Survey of band gap, mean nearest-neighbour distance and electron affinity in films with (010) faces

This table brings together the band gap, mean nearest-neighbour distance and electron affinity of 7 films with (010) faces. The numbers come from calculations with vdW-DF-cx in SIESTA.

| crystal | crystal structure | film | band gap (eV) | mean nearest-neighbour distance (Å) | electron affinity (eV) |
|---|---|---|---|---|---|
| CaZnF4(010) | Cmmm | 3.5 Å | 3.67 | 2.1193 | 2.765 |
| Ta2O5(010) | Cmmm | 19.5 Å | 0.88 | 1.9292 | 4.621 |
| SiGeO4(010) | Cmmm | 9.3 Å | 1.57 | 1.8179 | 5.991 |
| ZnWO4(010) | P2/c | 17.5 Å | 2.91 | 1.8773 | 4.271 |
| CdSb(010) | Pbca | 8.3 Å | 0.56 | 2.8092 | 3.816 |
| TiSiO4(010) | Cmmm | 6.3 Å | 1.44 | 1.7940 | 6.334 |
| ZrO2(010) | P2_1/c | 7.9 Å | 2.30 | 2.0265 | 1.243 |

Crystals with a larger mean nearest-neighbour distance mostly have a smaller electron affinity, though the trend is not strict. Compare CdSb(010) with ZrO2(010): the mean nearest-neighbour distance is larger for CdSb(010) (2.8092 Å against 2.0265 Å), while the electron affinity is larger (3.816 eV against 1.243 eV). The largest mean nearest-neighbour distance belongs to CdSb(010) and the smallest mean nearest-neighbour distance to TiSiO4(010), with 2.8092 Å and 1.7940 Å respectively.